# Table of effective hole mass, minimum direct gap, effective electron mass and lattice thermal conductivity at 300 K for crystals of four elements

The table below holds the effective hole mass, minimum direct gap, effective electron mass and lattice thermal conductivity at 300 K of 11 crystals of four elements. All values were calculated with r2SCAN in VASP.

| crystal | structure | hole mass (mₑ) | minimum direct gap (eV) | electron mass (mₑ) | lattice thermal conductivity at 300 K (W/(m K)) |
|---|---|---|---|---|---|
| YSc2InN4 | C2/m | 0.6 | 1.6 | 0.430 | 9.75 |
| YSc2In2N5 | R-3m | 0.4 | 1.6 | 0.403 | 9.43 |
| Sc2Ga3InN6 | P-3m1 | 0.7 | 2.2 | 0.391 | 6.70 |
| KAs4IO6 | P6/mmm | 0.9 | 3.5 | 0.377 | 3.43 |
| Y3Sc2InN6 | P-3m1 | 0.6 | 1.5 | 0.373 | 10.12 |
| Al4CdAs4S | R3m | 0.3 | 2.1 | 0.342 | 19.87 |
| ScAl2Ga3N6 | P-4m2 | 0.8 | 2.9 | 0.294 | 66.40 |
| ZnAlNO | Pmc2_1 | 1.0 | 2.9 | 0.275 | 25.99 |
| Al3Ga3Sb5As | P3m1 | 0.2 | 0.4 | 0.146 | 24.29 |
| Al2Ga2SbAs3 | Amm2 | 0.2 | 0.5 | 0.087 | 29.21 |
| AlTlAsP | R3m | 0.1 | 0.5 | 0.047 | 18.49 |

The lattice thermal conductivity at 300 K of ScAl2Ga3N6, 66.40 W/(m K), is the highest in the table, and that of KAs4IO6, 3.43 W/(m K), is the lowest. Where the lattice thermal conductivity at 300 K is higher, the effective electron mass is mostly smaller. The tendency does not hold for ScAl2Ga3N6 and AlTlAsP: the lattice thermal conductivity at 300 K of ScAl2Ga3N6 is higher (66.40 W/(m K) against 18.49 W/(m K)), but its effective electron mass, 0.294 mₑ, is larger than that of AlTlAsP, 0.047 mₑ. For the 6 crystals that contain aluminium, the lattice thermal conductivity at 300 K averages 30.71 W/(m K). The remaining crystals average 7.89 W/(m K).